## Point defects in crystals that contain tin, calculated substitution energy, change in volume per atom and distance to the site's neighbours

The table holds substitution energy, change in volume per atom and distance to the site's neighbours for 12 point defects in crystals that contain tin. The values come from PET-OMat-S calculations run in UPET 0.3.1.

```
crystal        crystal structure                      defect  substitution energy (eV)  change in volume (%)  mean distance to neighbours (Å)
SiGeSnN4                  P2_1/m  Ga-doped, cell of 28 atoms                    -0.578                 -2.02                            1.934
Ge9Sn                        R3m  Ga-doped, cell of 40 atoms                    -0.221                 -1.40                            2.462
Mg2Zn3SnSe3S3               P31m  As-doped, cell of 36 atoms                     1.260                 -2.15                            2.536
ZnSnP2                     I-42d  Be-doped, cell of 32 atoms                     0.930                 -3.27                            2.223
SnS                         Pnma  Be-doped, cell of 32 atoms                    -0.377                 -0.05                            2.040
CdSi2SnO7                     C2  In-doped, cell of 33 atoms                     6.365                  4.23                            2.048
Nb3Sn                      Pm-3n  Si-doped, cell of 32 atoms                    -0.667                 -1.37                            2.869
LiPt2Sn                 P6_3/mmc  Zn-doped, cell of 32 atoms                     0.520                  0.14                            3.085
Si2Ge3Sn                   I-4m2  Sb-doped, cell of 30 atoms                     0.300                  0.34                            2.668
Sn                       diamond  Ga-doped, cell of 32 atoms                    -0.054                 -1.51                            2.692
Ge2Sn                       P3m1  Al-doped, cell of 24 atoms                     0.424                  0.19                            2.655
Si13Sn                        R3   B-doped, cell of 28 atoms                     0.431                 -2.85                            2.128
```

Distance to the site's neighbours ranges from 1.934 Å for Ga-doped SiGeSnN4 to 3.085 Å for Zn-doped LiPt2Sn. No clear link between distance to the site's neighbours and change in volume per atom appears here. Convention: defects are neutral, and the reference for added or removed atoms is the pure elements.